The following table summarizes the mean nearest-neighbour distance, interlayer binding energy and layer spacing of 9 sheets that contain sulfur, as calculated with UPET 0.3.1 at the PET-OMAD-S+D3(BJ) level.

```
crystal                        form  mean nearest-neighbour distance (Å)  binding energy of the two layers (J/m²)  layer spacing (Å)
BiSbTe2S       parallel, Te over Sb                                 2.92                                    0.629               9.69
In2SeS       turned 180°, Se over S                                 2.57                                    0.299               8.68
SiSeS       turned 180°, Se over Se                                 2.35                                    0.533               5.67
SnS2          turned 180°, S over S                                 2.56                                    0.286               6.37
WTeS             parallel, S over W                                 2.50                                    1.055               6.22
GaInS2          parallel, S over In                                 2.42                                    0.441               7.64
MoTeS           parallel, S over Te                                 2.50                                    0.736               6.80
MoS2      parallel, S over a hollow                                 2.38                                    0.857               5.80
In2S3        turned 180°, S over In                                 2.56                                    0.517               8.62
```

In most cases, the layer spacing is larger where the mean nearest-neighbour distance is larger. An exception is found for SnS2 and GaInS2. The mean nearest-neighbour distance of SnS2 is larger (2.56 Å against 2.42 Å), yet its layer spacing is smaller (6.37 Å against 7.64 Å). A mean layer spacing of 8.31 Å is obtained for the 3 crystals that contain indium, and one of 6.76 Å for the remaining crystals.